This file holds formation energies for 9 crystals that contain hafnium. The values come from PBE+D3(BJ) calculations run in GPAW. The column for mean atomic mass is taken from the formula. No calculation was needed for it.

| crystal | structure | mean atomic mass (u) | formation energy (eV/atom) |
|---|---|---|---|
| Hf3TeSe5 | P3m1 | 118 | -1.25 |
| ZrHfVTe6 | P3m1 | 121 | -0.65 |
| ZrHfTe3Se | P3m1 | 122 | -0.98 |
| Hf2TiSe6 | C2/m | 98 | -1.25 |
| ZrHf2TiCl16 | P1 | 53 | -1.89 |
| ZrHfBr8 | P2 | 91 | -1.65 |
| ZrHfTe2SeS | Pm | 106 | -1.18 |
| Zr2Hf3Te4Se6 | P3m1 | 113 | -1.14 |
| HfTiSe2S2 | Pm | 75 | -1.38 |

The table shows a trend. Where the formation energy is higher, the mean atomic mass is mostly higher. The trend does not hold for ZrHfTe2SeS and Hf3TeSe5. Formation energy: -1.18 eV/atom for ZrHfTe2SeS, -1.25 eV/atom for Hf3TeSe5. Mean atomic mass: 106 u for ZrHfTe2SeS, 118 u for Hf3TeSe5. So ZrHfTe2SeS has the higher formation energy, but its mean atomic mass is lower. 5 crystals in the table contain tellurium. Their mean formation energy is -1.04 eV/atom, against -1.54 eV/atom for the rest.